For 12 crystals of space group P-6m2, we calculated the density, volume per atom and density of states near the Fermi level with PBE, using GPAW, and the results are collected in the table below. The column for mean atomic mass is derived from each formula and does not depend on the calculations.

| crystal | density (g/cm³) | mean atomic mass (u) | volume per atom (Å³) | DOS within 0.2 eV of the Fermi level (states/eV per atom) |
|---|---|---|---|---|
| CuBC | 5.6 | 28.79 | 8.57 | 0.130 |
| AlMoC2 | 5.3 | 36.74 | 11.61 | 0.240 |
| Al6CoPt | 5.7 | 51.99 | 15.19 | 0.379 |
| Ba2Sn2Te3Se3 | 5.6 | 113.18 | 33.39 | 0.391 |
| CaPbP | 5.6 | 92.75 | 27.40 | 0.399 |
| VWN2 | 11.4 | 65.70 | 9.57 | 0.497 |
| RuBC | 7.6 | 41.30 | 9.01 | 0.743 |
| Co3Ru3WMo | 12.1 | 94.97 | 13.04 | 0.814 |
| TiCu2Mo | 7.8 | 67.73 | 14.33 | 0.972 |
| ZrTaSe2 | 8.2 | 107.53 | 21.77 | 1.013 |
| TiNbCu2 | 7.4 | 66.97 | 15.05 | 1.066 |
| ScCo4Si | 6.6 | 51.46 | 13.04 | 1.157 |

The values of the volume per atom span from 8.57 Å³, found for CuBC, to 33.39 Å³, found for Ba2Sn2Te3Se3. The volume per atom and the mean atomic mass largely move together, so a larger volume per atom mostly comes with a higher mean atomic mass. The trend does not hold for Al6CoPt and Co3Ru3WMo. Although the volume per atom of Al6CoPt, 15.19 Å³, is larger than that of Co3Ru3WMo, 13.04 Å³, its mean atomic mass is lower, at 51.99 u against 94.97 u. For the 3 crystals that contain carbon, the mean volume per atom comes to 9.73 Å³, against 18.09 Å³ for all others.